## Comparison of sheets that contain antimony by band gap and effective hole mass

The table lists the band gap and effective hole mass of 16 sheets that contain antimony, calculated with r2SCAN in VASP 6.6.1.

```
crystal      band gap (eV)  hole mass (mₑ)
ScBiSb2S6            1.372           0.971
Sb2AsPS8             1.236           0.254
ScSnSbS4             1.167           0.336
ScBiSb2Se6           1.115           0.964
Sn2SbPCl2            1.102           0.171
ScBiSb2Te6           1.055           0.784
PbSb2Te4             0.992           0.279
ScGe2SbS5            0.959           0.514
InGe2SbS5            0.950           0.680
Sb6Te4Se4S           0.836           0.524
BiSb5Te7Se2          0.808           0.442
Sb2AsPSe8            0.747           0.158
BiSb3Te3Se3          0.740           0.503
GaGe2SbS5            0.607           0.576
GaSnSbS4             0.578           0.375
GaBi2SbTe6           0.518           0.438
```

The band gap and the effective hole mass show no clear relation in this table. The band gap is 0.747 eV for Sb2AsPSe8 and 0.740 eV for BiSb3Te3Se3, nearly equal, whereas the effective hole mass is clearly different at 0.158 mₑ and 0.503 mₑ respectively.